This memo reports outward shift of the neighbours, gap between filled and empty levels and maximum shift of a host atom for 20 oxygen vacancies. All values come from r2SCAN calculations in the unnamed code.

| crystal | crystal structure | defect | mean outward shift of neighbours (Å) | gap between filled and empty levels (eV) | max. shift of a host atom (Å) |
|---|---|---|---|---|---|
| La5YO9 | Cm | O vacancy (site 4 of 9), cell of 44 atoms | 0.091 | 0.710 | 0.143 |
| WO3 | P4/ncc | O vacancy (next to 1 W), cell of 31 atoms | 0.582 | 0.000 | 0.582 |
| Si2GeO6 | C2 | O vacancy (site 3 of 3), cell of 53 atoms | -0.303 | 5.058 | 0.511 |
| MnCr2O4 | spinel | O vacancy (site 2 of 2), cell of 27 atoms | -0.079 | 1.672 | 0.252 |
| Li6PBrO5 | F-43m | O vacancy (6-fold site), cell of 51 atoms | 0.114 | 2.689 | 0.114 |
| GeO2 | P4_2/mnm | O vacancy, cell of 47 atoms | -0.016 | 2.267 | 0.165 |
| ScNbPb2O6 | Amm2 | O vacancy (next to 2 Sc), cell of 29 atoms | 0.122 | 1.255 | 0.183 |
| Na2MoO4 | spinel | O vacancy, cell of 27 atoms | 0.326 | 1.823 | 0.327 |
| HfO2 | Pca2_1 | O vacancy (4-fold site), cell of 23 atoms | -0.009 | 1.694 | 0.069 |
| LuScSi2O7 | C2 | O vacancy (site 3 of 4), cell of 32 atoms | -0.294 | 4.233 | 0.307 |
| YNbO4 | C2/c | O vacancy (3-fold site), cell of 23 atoms | -0.121 | 1.092 | 0.222 |
| Mg2Al3InO8 | Cm | O vacancy (site 6 of 8), cell of 55 atoms | 0.026 | 2.256 | 0.650 |
| ScGaSiGeO7 | P1 | O vacancy (site 5 of 7), cell of 32 atoms | -0.372 | 3.969 | 0.615 |
| Li2NiO2 | Immm | O vacancy, cell of 44 atoms | 0.038 | 1.069 | 0.170 |
| In2SiGeO7 | Cm | O vacancy (site 2 of 5), cell of 32 atoms | -0.161 | 2.737 | 0.704 |
| MgZn5O6 | Cm | O vacancy (site 3 of 6), cell of 35 atoms | -0.154 | 2.144 | 0.262 |
| PbSO3 | P2_1/m | O vacancy (site 1 of 2), cell of 39 atoms | -0.153 | 2.571 | 0.173 |
| ThO2 | Pnma | O vacancy (3-fold site), cell of 23 atoms | 0.054 | 0.770 | 0.077 |
| CaGa4O7 | C2/c | O vacancy (site 3 of 4), cell of 23 atoms | -0.216 | 3.094 | 0.287 |
| Sr2CrClO4 | Pbcm | O vacancy (site 2 of 2), cell of 31 atoms | 0.117 | 0.182 | 0.183 |

The O vacancy in Si2GeO6 tops the table in gap between filled and empty levels with 5.058 eV. The O vacancy in WO3 sits at the bottom with 0.000 eV. A larger outward shift of the neighbours usually goes with a smaller gap between filled and empty levels in this set.

The O vacancy in Li6PBrO5 and the O vacancy in YNbO4 go the other way. The O vacancy in Li6PBrO5 has the larger outward shift of the neighbours, 0.114 Å against -0.121 Å, and still its gap between filled and empty levels is larger, 2.689 eV against 1.092 eV. Another exception involves the O vacancy in Na2MoO4 and the O vacancy in Li2NiO2. The O vacancy in Na2MoO4 shows the larger outward shift of the neighbours, 0.326 Å versus 0.038 Å, but its gap between filled and empty levels of 1.823 eV is larger than the 1.069 eV of the O vacancy in Li2NiO2. For the 4 crystals that contain silicon, the gap between filled and empty levels averages 3.999 eV. The rest average 1.581 eV.